Calculations with r2SCAN in GPAW give the distance to the site's neighbours and change in volume per atom shown here. The set holds 9 point defects in crystals that contain indium.

```
crystal     crystal structure                      defect  mean distance to neighbours (Å)  change in volume (%)
SrInSn               P6_3/mmc                      25% Hg                            3.164                 -0.49
GaIn2Sb2As               P3m1  Te-doped, cell of 24 atoms                            2.859                  1.30
LiInS2                  I-42d                      25% Sb                            2.807                  9.63
Ga3In2As5                  Cm                      25% Ge                            2.519                 -0.50
GaInCu2O4                Pnnm                    12.5% Cl                            2.506                  5.83
InAs              zinc blende                      25% Mn                            2.496                 -4.65
AlIn3O6                    R3                    16.7% Ge                            2.077                 -1.69
Ga2InN3                P6_3mc                     16.7% C                            2.050                  1.82
InAlN2                 Pna2_1                     12.5% O                            1.862                  1.51
```

- The largest change in volume per atom belongs to LiInS2 with 25% Sb (9.63 %). The smallest change in volume per atom belongs to InAs with 25% Mn (-4.65 %).
- In this table, change in volume per atom and distance to the site's neighbours show no clear relation.
- Group the crystals by whether they contain arsenic. There are 3 that do, with a mean change in volume per atom of -1.28 %. The others have a mean of 2.77 %.